Results for crystals that contain gold: density and volume per atom

This table records the density and volume per atom obtained for 10 crystals that contain gold. All values were calculated with PBEsol in Quantum ESPRESSO.

```
crystal              density (g/cm³)  volume per atom (Å³)
Y2Ti4AgAuO12 (Pm)               6.24                  11.5
ScAuTe2 (R-3m)                  6.57                  31.4
RbAuO (I4/mmm)                  7.01                  23.6
Sc2Au2Se3O3 (C2)                7.26                  17.6
AlAuRu3B7 (Pm)                  8.30                  10.1
Cd4AuRh (I422)                 10.62                  19.5
Cu2Au3Pd2Si3 (P2/m)            11.12                  15.2
In2Ag5Au (C222)                11.31                  17.7
AgAu (Pm)                      15.09                  16.8
TaAu3 (Fm-3m)                  18.96                  16.9
```

In these results, volume per atom and density did not appear to be related in any clear way. To convert to g/cm³, the ratio of mean atomic mass (u) to volume per atom (Å³) was multiplied by 1.6605. This ratio defines the density. The largest volume per atom was found for ScAuTe2, at 31.4 Å³. The smallest volume per atom belonged to AlAuRu3B7, at 10.1 Å³.